**Crystals that contain copper compared by density, density of states near the Fermi level and mean nearest-neighbour distance**

The table below lists the density, density of states near the Fermi level and mean nearest-neighbour distance of 11 crystals that contain copper, as calculated with PBE+D3 in CP2K. Unlike the other quantities, the mean atomic mass is not calculated but derived from the chemical formula.

| crystal | structure | density (g/cm³) | mean atomic mass (u) | DOS within 0.2 eV of the Fermi level (states/eV per atom) | mean nearest-neighbour distance (Å) |
|---|---|---|---|---|---|
| LaCuSb2 | P4/nmm | 7.5 | 111 | 0.31 | 2.9348 |
| CuAg2Sn | Pmn2_1 | 9.4 | 99 | 0.27 | 2.8498 |
| InCuAg2 | Pmn2_1 | 9.6 | 99 | 0.30 | 2.8186 |
| AlCuTe2 | Amm2 | 5.7 | 86 | 0.25 | 2.7132 |
| LaGa3Cu | I-4m2 | 7.2 | 82 | 0.26 | 2.6670 |
| AlCuAsI | R3m | 5.1 | 73 | 0.38 | 2.5103 |
| SrCuPbO3 | Imm2 | 7.4 | 68 | 0.13 | 2.1632 |
| CuSn3O4 | Pmm2 | 5.7 | 60 | 0.20 | 2.1001 |
| ZnCuSn2O4 | I4mm | 5.4 | 54 | 0.21 | 2.0556 |
| KInCu2O4 | Amm2 | 5.4 | 43 | 0.32 | 1.9952 |
| MgAl2Cu | Cmcm | 3.6 | 35 | 0.27 | 2.5229 |

In general, the density increases with the mean atomic mass, although the correspondence is not strict. AlCuTe2 departs from this trend. Its mean atomic mass is higher than that of SrCuPbO3 (86 u against 68 u), yet its density is lower (5.7 g/cm³ against 7.4 g/cm³). The atoms of AlCuTe2 take up more room than those of SrCuPbO3, at 25.0 Å³ per atom compared with 15.2 Å³. Because density equals the mean atomic mass divided by the volume per atom, this is sufficient to make AlCuTe2 the less dense of the two, even though its atoms are heavier. The mean density is 4.8 g/cm³ among the 3 crystals that contain aluminium and 7.2 g/cm³ among those that do not.